### Films that contain oxygen and their calculated mean nearest-neighbour distance, surface energy, electron affinity and band gap

For 7 films that contain oxygen, the mean nearest-neighbour distance, surface energy, electron affinity and band gap were calculated with r2SCAN, using the unnamed plane-wave code, and the results are collected in the table.

| crystal | crystal structure | film | mean nearest-neighbour distance (Å) | surface energy (J/m²) | electron affinity (eV) | band gap (eV) |
|---|---|---|---|---|---|---|
| KSbO3(10-11) | R-3 | 18.2 Å | 2.097 | 0.732 | 1.8 | 3.2 |
| CdO(10-10) | wurtzite | 12.6 Å | 2.145 | 0.902 | 5.2 | 0.5 |
| Cu2O(111) | Pn-3m | 12.2 Å | 1.833 | 0.982 | 4.1 | 0.7 |
| CoAs2O6(10-11) | P-31m | 12.1 Å | 1.827 | 1.024 | 5.1 | 1.6 |
| HfO2(100) | P4_2/nmc | 7.1 Å | 2.010 | 1.230 | 1.8 | 4.3 |
| MgZnO2(11-20) | P3m1 | 6.5 Å | 1.904 | 1.337 | 3.2 | 2.7 |
| ZrO2(010) | Pca2_1 | 10.2 Å | 2.066 | 1.910 | 3.5 | 3.8 |

As a rule, where the electron affinity is larger, the band gap is smaller. Compare CoAs2O6(10-11) with Cu2O(111): although CoAs2O6(10-11) has the larger electron affinity, 5.1 eV as opposed to 4.1 eV, its band gap (1.6 eV) is larger than that of Cu2O(111) (0.7 eV).